**Formation energy and volume per atom of crystals of space group Pm-3n**

The table below gives the formation energy and volume per atom for 6 crystals of space group Pm-3n. All numbers come from rev-vdW-DF2 calculations run in CP2K.

```
crystal  formation energy (eV/atom)  volume per atom (Å³)
Nb3Al                       -0.1683                17.517
Nb3Sn                       -0.0769                18.907
Nb3Ir                       -0.3992                17.127
Nb3In                        0.0355                18.803
Nb3Au                       -0.1348                17.817
Nb3Pb                        0.2013                19.643
```

Of all crystals in the table, Nb3Pb has the largest volume per atom, at 19.643 Å³. Nb3Ir has the smallest volume per atom, at 17.127 Å³. Crystals with a higher formation energy tend to have a larger volume per atom as well. This is a general trend and not a strict rule. Comparing Nb3In and Nb3Sn shows an exception. The formation energy is higher for Nb3In (0.0355 eV/atom) than for Nb3Sn (-0.0769 eV/atom). The volume per atom, however, is smaller for Nb3In (18.803 Å³) than for Nb3Sn (18.907 Å³).